Table of mean nearest-neighbour distance and density of states near the Fermi level for crystals of space group Pm-3m

This table gives the mean nearest-neighbour distance and density of states near the Fermi level of 13 crystals of space group Pm-3m, as obtained from PBE calculations carried out in CP2K. The mean atomic mass is given for reference. It depends only on the formula and was not computed.

```
crystal	mean nearest-neighbour distance (Å)	mean atomic mass (u)	DOS within 0.2 eV of the Fermi level (states/eV per atom)
Fe3HgC	2.13	76.03	1.06
ZnNi3C	2.05	50.69	0.85
Ni3HgC	2.10	77.74	0.82
V4CN3	2.06	32.23	0.77
ZnNi3N	2.05	51.09	0.69
In	3.10	114.82	0.58
TaV3C4	2.13	47.73	0.56
Se	2.84	78.97	0.51
Ge	2.72	72.63	0.49
Ga4C	2.38	58.18	0.45
AlNi3C	2.04	43.01	0.43
Li3TlTe3	3.02	86.86	0.43
Zr4C3N	2.34	51.87	0.20
```

In most cases, a larger mean nearest-neighbour distance goes together with a higher mean atomic mass. Ga4C is an exception to this trend: its mean nearest-neighbour distance is larger than that of Ni3HgC (2.38 Å against 2.10 Å), yet its mean atomic mass is lower (58.18 u against 77.74 u). The mean nearest-neighbour distance is largest for In (3.10 Å) and smallest for AlNi3C (2.04 Å). The mean nearest-neighbour distance hardly distinguishes Ni3HgC (2.10 Å) from V4CN3 (2.06 Å), but the mean atomic mass does: 77.74 u against 32.23 u.